# Crystals of space group Fddd: lattice parameter b, band gap, volume per atom and density

For 7 crystals of space group Fddd we calculated the lattice parameter b, band gap, volume per atom and density with PBEsol, using CP2K, and collected the results in the table below.

| crystal | b (Å) | band gap (eV) | volume per atom (Å³) | density (g/cm³) |
|---|---|---|---|---|
| TiSi2 | 8.19 | 0.0 | 13.870 | 4.15 |
| TaSi2 | 8.37 | 0.0 | 14.437 | 9.09 |
| TiGe2 | 8.62 | 0.0 | 15.995 | 6.68 |
| VSn2 | 9.50 | 0.0 | 20.589 | 7.75 |
| SiO2 | 9.51 | 6.1 | 13.901 | 2.39 |
| GeO2 | 10.29 | 3.0 | 16.938 | 3.42 |
| SnO2 | 11.52 | 1.7 | 23.577 | 3.54 |

- Across the table, a larger band gap tends to go with a larger lattice parameter b.
- Compare SiO2 with SnO2. Although SiO2 has the larger band gap (6.1 eV, against 1.7 eV), its lattice parameter b of 9.51 Å is smaller than the 11.52 Å of SnO2.
- The lattice parameter b increases steadily as one element moves down its group of the periodic table: SiO2 9.51 Å, GeO2 10.29 Å, SnO2 11.52 Å.